Density and longitudinal speed of sound calculated for crystals of three elements

The table below gives the density and longitudinal speed of sound of 14 crystals of three elements. All values were obtained from PBE calculations carried out in VASP.

| crystal | structure | density (g/cm³) | longitudinal speed of sound (km/s) |
|---|---|---|---|
| CsTlI3 | cubic perovskite | 4.79 | 2.009 |
| Rb2PtBr6 | Fm-3m | 4.52 | 1.925 |
| ZrTa2Si6 | C222 | 7.52 | 6.750 |
| MgCdO2 | P4/mmm | 5.82 | 6.194 |
| ZnSiO3 | R32 | 5.11 | 7.853 |
| ZnCd2Te3 | I-4m2 | 5.49 | 3.262 |
| Zr2HfN3 | Immm | 9.31 | 7.013 |
| Li3SbS4 | P-43m | 1.91 | 3.016 |
| AlIn2As3 | P3m1 | 4.85 | 4.345 |
| InAlN2 | P4/nmm | 6.42 | 6.856 |
| BaPbO3 | cubic perovskite | 7.86 | 4.741 |
| Ca3SbAs | Pmm2 | 2.87 | 3.816 |
| CsK3Se6 | Cm | 3.52 | 2.503 |
| Fe2CoAu | Pmmm | 11.50 | 4.422 |

The density and the longitudinal speed of sound broadly increase together across the table. This tendency is not without exceptions. Fe2CoAu has a higher density than ZnSiO3 (11.50 g/cm³ against 5.11 g/cm³), yet its longitudinal speed of sound is lower (4.422 km/s against 7.853 km/s). A further exception is CsTlI3: its density of 4.79 g/cm³ is higher than that of Ca3SbAs (2.87 g/cm³), yet its longitudinal speed of sound, 2.009 km/s, is lower than the 3.816 km/s found for Ca3SbAs. Of the crystals in the table, 3 contain oxygen. Their mean longitudinal speed of sound is 6.263 km/s, whereas the remaining crystals average 4.174 km/s. At 7.853 km/s, the longitudinal speed of sound of ZnSiO3 is the highest in the set. The lowest value, 1.925 km/s, belongs to Rb2PtBr6.